# Results for crystals that contain zirconium, Debye temperature, shear modulus and elastic constant C44

For 9 crystals that contain zirconium, I calculated Debye temperature, shear modulus and elastic constant C44 with optB88-vdW in CP2K 2026.2, and the table collects them.

| crystal | structure | elastic Debye temperature (K) | shear modulus (GPa) | C44 (GPa) |
|---|---|---|---|---|
| ZrHfCN | P3m1 | 553 | 149 | 114 |
| ZrN | rock salt | 649 | 146 | 114 |
| ZrGeN2 | R-3m | 559 | 96 | 74 |
| ZrSiS | P4/nmm | 544 | 89 | 87 |
| PbZrO3 | cubic perovskite | 439 | 82 | 70 |
| ZrPdSn | half-Heusler | 306 | 53 | 59 |
| Zr2Pd | I4/mmm | 301 | 47 | 62 |
| ZrZn | CsCl type | 298 | 39 | 63 |
| ZrSiTe | P4/nmm | 295 | 39 | 27 |

Mostly, the crystals with a higher shear modulus also show a higher Debye temperature. Not every crystal follows the trend. For ZrHfCN the shear modulus is 149 GPa, higher than the 146 GPa of ZrN, and still its Debye temperature (553 K) is lower than that of ZrN (649 K). For ZrSiTe the Debye temperature is 295 K, the lowest in the set, whereas ZrN reaches 649 K, the highest.